## Point defects in crystals that contain cadmium compared by substitution energy and change in volume per atom

For 7 point defects in crystals that contain cadmium, the substitution energy and change in volume per atom listed here come from calculations with LDA, carried out in SIESTA.

```
crystal,crystal structure,defect,substitution energy (eV),change in volume (%)
Cd2SeS,P3m1,"Cu-doped, −2.4% biaxial strain in the (0001) plane, cell of 36 atoms",1.6,-1.11
CdS,wurtzite,"Br-doped, +0.75% biaxial strain in the (0001) plane, cell of 36 atoms",0.6,1.04
CdSn5O6,Pmm2,"N-doped, cell of 24 atoms",3.2,1.30
CdHgTeS,R3m,"Cu-doped, cell of 28 atoms",0.9,-2.47
CdHgS2,R3m,"Ga-doped, cell of 28 atoms",0.3,-0.26
CdAs2,I4_122,"Au-doped, cell of 24 atoms",1.1,-0.98
MgCdI2Br2,Pmm2,"Se-doped, cell of 24 atoms",1.9,-2.03
```

At one end of the range stands N-doped CdSn5O6, whose substitution energy of 3.2 eV is the highest here. At the other end is Ga-doped CdHgS2, with 0.3 eV. In this set of crystals, the substitution energy does not appear to depend in any clear way on the change in volume per atom. Taken as a group, the 4 crystals that contain sulfur reach an average substitution energy of 0.8 eV, whereas the rest average 2.1 eV.

These are neutral defects, and their energies are measured against the pure elements with which atoms are exchanged.